### Crystals of space group I-42d, calculated densities

The densities shown here for 15 crystals of space group I-42d are calculated values. CP2K 2026.2 was used, with PBEsol as the method. No calculation is needed for the mean atomic mass, which is given by the formula.

| crystal | mean atomic mass (u) | density (g/cm³) |
|---|---|---|
| InCuTe2 | 108.4 | 5.9 |
| GaAgSe2 | 83.9 | 5.6 |
| ZnSnN2 | 53.0 | 6.4 |
| LiGaS2 | 35.2 | 2.9 |
| ZnSnSb2 | 106.9 | 5.5 |
| InAgSe2 | 95.2 | 5.7 |
| ZnSiSb2 | 84.2 | 5.0 |
| GeS2 | 45.6 | 3.2 |
| ZnSnAs2 | 83.5 | 5.4 |
| ZnSnP2 | 61.5 | 4.5 |
| LiGaSe2 | 58.7 | 4.2 |
| GaAgTe2 | 108.2 | 5.9 |
| InAgS2 | 71.7 | 4.9 |
| AlAuTe2 | 119.8 | 6.6 |
| InCuSe2 | 84.1 | 5.7 |

A tendency can be seen for the density to be higher in crystals whose mean atomic mass is higher. This does not hold for every pair. ZnSiSb2 has a higher mean atomic mass than ZnSnN2 (84.2 u against 53.0 u), but a lower density (5.0 g/cm³ against 6.4 g/cm³). The lower density of ZnSiSb2 compared with ZnSnN2 comes from the room its atoms take up: 27.94 Å³ per atom, against 13.83 Å³. Its atoms are heavier, but density is the mean atomic mass over the volume per atom, and here the difference in volume dominates. The highest density in the table is found for AlAuTe2 (6.6 g/cm³), the lowest for LiGaS2 (2.9 g/cm³). Among the listed crystals, 3 contain sulfur. Their mean density is 3.7 g/cm³, against 5.5 g/cm³ for the others.